## Tabulated mean nearest-neighbour distance and surface energy of films with (010) faces

This table collects the mean nearest-neighbour distance and surface energy of 17 films with (010) faces. Each value was calculated in UPET with PET-MAD-S 1.6+D3(BJ).

| crystal | crystal structure | film | mean nearest-neighbour distance (Å) | surface energy (J/m²) |
|---|---|---|---|---|
| Al2In2AsN3(010) | Cm | 8.8 Å | 1.9934 | 1.07 |
| ZrHfO4(010) | P2_1/m | 6.9 Å | 1.9894 | 1.74 |
| ZnGeN2(010) | Pna2_1 | 16.2 Å | 1.8704 | 2.09 |
| Zn4TeSeS2(010) | Cm | 10.1 Å | 2.3448 | 0.55 |
| PdPtTe4(010) | P2_1/c | 6.8 Å | 2.6843 | 0.37 |
| Sb2Te2Se(010) | Cm | 6.3 Å | 2.7322 | 0.53 |
| ZrHfSe4(010) | P2_1/m | 5.9 Å | 2.6219 | 1.17 |
| LaAs2(010) | P2_1/c | 3.4 Å | 2.5889 | 0.91 |
| NaLi2Sc3N3Cl3(010) | Cm | 5.0 Å | 2.0870 | 1.26 |
| Y2ScAlN4(010) | C2/m | 4.9 Å | 2.0881 | 2.73 |
| AlGa2As3(010) | Cmc2_1 | 6.9 Å | 2.3927 | 0.78 |
| Al2GaBSb2As2(010) | Cm | 6.0 Å | 2.3072 | 0.84 |
| Li5AlO4(010) | Pmmn | 9.6 Å | 1.8121 | 1.41 |
| GaAlAs2(010) | Cm | 9.9 Å | 2.4270 | 0.84 |
| Cd2HgTe2Se(010) | Imm2 | 9.2 Å | 2.7011 | 0.36 |
| Cd5Se2S3(010) | Cm | 4.2 Å | 2.4819 | 0.46 |
| Sc3AlInN5(010) | Cm | 4.5 Å | 2.1085 | 1.44 |

The highest surface energy in the table belongs to Y2ScAlN4(010) (2.73 J/m²), the lowest to Cd2HgTe2Se(010) (0.36 J/m²). Crystals with a larger mean nearest-neighbour distance tend to have a lower surface energy. The trend does not hold for ZrHfSe4(010) and Zn4TeSeS2(010). Although the mean nearest-neighbour distance of ZrHfSe4(010) is larger, at 2.6219 Å compared with 2.3448 Å, its surface energy is higher: 1.17 J/m² against 0.55 J/m². Likewise, Y2ScAlN4(010) has a larger mean nearest-neighbour distance than Li5AlO4(010) (2.0881 Å versus 1.8121 Å), while its surface energy is higher, at 2.73 J/m² against 1.41 J/m². The surface energy of Y2ScAlN4(010) is 2.73 J/m² and that of Sc3AlInN5(010) is 1.44 J/m², a clear difference, even though their mean nearest-neighbour distance is nearly equal at 2.0881 Å and 2.1085 Å. Averaged over the 5 crystals that contain nitrogen, the surface energy is 1.72 J/m². For the remaining crystals the mean is 0.83 J/m².